Density and effective hole mass for crystals of three elements: calculated values

The table below gives the density and effective hole mass of 15 crystals of three elements, as calculated with WC in SIESTA.

| crystal | density (g/cm³) | hole mass (mₑ) |
|---|---|---|
| Ag5Cl4F (I4/mmm) | 5.8 | 1.94 |
| MgGeN2 (R-3m) | 5.3 | 0.65 |
| Cd4TeSe3 (Cm) | 5.6 | 0.13 |
| InTl2Br3 (Cmmm) | 7.1 | 0.31 |
| LiCoO2 (R-3m) | 5.1 | 3.74 |
| WSnO5 (Pm) | 6.7 | 1.98 |
| TaNb3N4 (Pmm2) | 9.9 | 0.83 |
| SiGeO4 (I4_1/amd) | 4.8 | 1.56 |
| SrZnO2 (Cmcm) | 5.6 | 1.01 |
| HfSiO4 (I4_1/amd) | 7.0 | 2.23 |
| Ga2HgSe4 (I-4) | 6.0 | 0.22 |
| MgZnS2 (P3m1) | 3.0 | 0.50 |
| MgNi2O3 (P-3m1) | 5.7 | 1.38 |
| Sc3InN4 (Pm-3m) | 5.4 | 0.55 |
| In5AsP4 (I-4m2) | 4.9 | 0.08 |

Within this table, the effective hole mass gives no clear indication of the density. The 3 crystals that contain magnesium have a mean density of 4.7 g/cm³, and the others one of 6.2 g/cm³. Of all crystals listed, TaNb3N4 has the highest density, at 9.9 g/cm³, and MgZnS2 the lowest, at 3.0 g/cm³.